# Table of density, elastic constant C11 and shear modulus for crystals of space group R3m

Listed below are 9 crystals of space group R3m. For each, the density, elastic constant C11 and shear modulus were obtained by calculation with PET-OMAD-S in UPET.

```
crystal      density (g/cm³)  C11 (GPa)  shear modulus (GPa)
TiNbC                   6.33      310.0                 51.8
Ga2In5P7                4.62      117.3                 33.2
Ga3InBi3P               6.84       72.1                 17.7
GaTlAsP                 6.34      105.0                 29.9
Zn2Cd3Se2S3             5.05       92.8                 20.6
Ga4BAs5                 5.30      131.5                 42.0
HfTi2Ta2Si5             7.74      199.8                 46.3
MgZnO2                  4.26      207.3                 42.8
Mg2Zn2Te3Se             4.62       69.2                 15.3
```

The density ranges from 4.26 g/cm³ for MgZnO2 to 7.74 g/cm³ for HfTi2Ta2Si5. A relation between the density and the shear modulus is not apparent from these data. For TiNbC and GaTlAsP, nearly equal values of density (6.33 g/cm³, 6.34 g/cm³) are accompanied by clearly different values of shear modulus (51.8 GPa, 29.9 GPa).